This table contains calculated values of the densities of states near the Fermi level for 9 crystals that contain silicon. The calculations were made with PBEsol in FLEUR. The calculations were based on structures previously relaxed with PBE. The mean atomic mass is not a calculated result but follows from the formula.

```
crystal,structure,mean atomic mass (u),DOS within 0.2 eV of the Fermi level (states/eV per atom)
MnSi,P2_13,41.51,0.672
TiNiIr2Si4,Pm,75.42,0.560
SiSn,CsCl type,73.40,0.553
HfNi2Si2,I4/mmm,70.41,0.530
PdRuSi4,P4/mmm,53.30,0.366
ZrTiSi2,P2_1/m,48.82,0.307
HfTiSi4,Amm2,56.45,0.238
PtSi,P2_13,111.58,0.235
SiC,NiAs type,20.05,0.121
```

A density of states near the Fermi level of 0.672 states/eV per atom is calculated for MnSi, the highest value in the table. The lowest, 0.121 states/eV per atom, belongs to SiC. The mean atomic mass and the density of states near the Fermi level do not appear to be related in any clear way here.